Table of net spin moment per atom, work function and surface energy for films with (11-20) faces

For 13 films with (11-20) faces, net spin moment per atom, work function and surface energy were calculated with LDA in Quantum ESPRESSO 7.5 and are given in the table.

| crystal | crystal structure | film | net moment per atom (μB) | work function (eV) | surface energy (J/m²) |
|---|---|---|---|---|---|
| NiPt(11-20) | R-3m | 9.3 Å | 0.528 | 5.24 | 2.60 |
| NiPd(11-20) | R-3m | 5.3 Å | 0.574 | 5.12 | 2.34 |
| CrCuSe2(11-20) | R3m | 5.5 Å | 0.750 | 5.06 | 0.71 |
| MnCdTe2(11-20) | P-3m1 | 8.1 Å | 1.230 | 5.06 | 0.37 |
| Co2Pd(11-20) | CdI2 type | 6.4 Å | 1.301 | 4.92 | 2.47 |
| CoIrRu(11-20) | P3m1 | 3.9 Å | 0.378 | 4.88 | 3.31 |
| CdNiO2(11-20) | P3m1 | 8.1 Å | 0.495 | 4.87 | 0.66 |
| CrAgTeSe(11-20) | R3m | 3.8 Å | 0.750 | 4.85 | 0.49 |
| MnSiSb2(11-20) | P3m1 | 5.9 Å | 0.242 | 4.68 | 0.28 |
| MnTe(11-20) | NiAs type | 6.1 Å | 1.353 | 4.60 | 1.00 |
| TiClF(11-20) | P6_3/mmc | 4.0 Å | 0.435 | 4.42 | 0.38 |
| MnBi(11-20) | NiAs type | 6.2 Å | 1.731 | 4.39 | 1.09 |
| TiAlO3(11-20) | R3c | 9.8 Å | 0.200 | 3.94 | 1.80 |

No clear relation between net spin moment per atom and work function was found in this table. In net spin moment per atom, the table spanned 0.200 μB (TiAlO3(11-20)) to 1.731 μB (MnBi(11-20)).